This table contains calculated values of mean nearest-neighbour distance and basal-plane lattice thermal conductivity at 300 K for 6 crystals that contain tin. The calculations used PBEsol and were carried out in the unnamed plane-wave code.

| crystal | structure | mean nearest-neighbour distance (Å) | basal-plane lattice thermal conductivity at 300 K (W/(m K)) |
|---|---|---|---|
| Si3Sn | R3m | 2.4104 | 47.6 |
| ZnSnN2 | I-42d | 2.0489 | 46.3 |
| ZnSnP2 | I-42d | 2.4000 | 38.1 |
| SiGe2Sn3 | P3m1 | 2.6216 | 30.1 |
| ZnSnAs2 | I-42d | 2.4925 | 15.0 |
| ZnSnSb2 | I-42d | 2.6748 | 10.3 |

Mean nearest-neighbour distance and basal-plane lattice thermal conductivity at 300 K tend to move in opposite directions in this table. The tendency does not hold for Si3Sn compared with ZnSnN2. Although the mean nearest-neighbour distance of Si3Sn is larger (2.4104 Å against 2.0489 Å), its basal-plane lattice thermal conductivity at 300 K, 47.6 W/(m K), is higher than the 46.3 W/(m K) of ZnSnN2. Of all entries, Si3Sn has the highest basal-plane lattice thermal conductivity at 300 K, 47.6 W/(m K), and ZnSnSb2 the lowest, 10.3 W/(m K).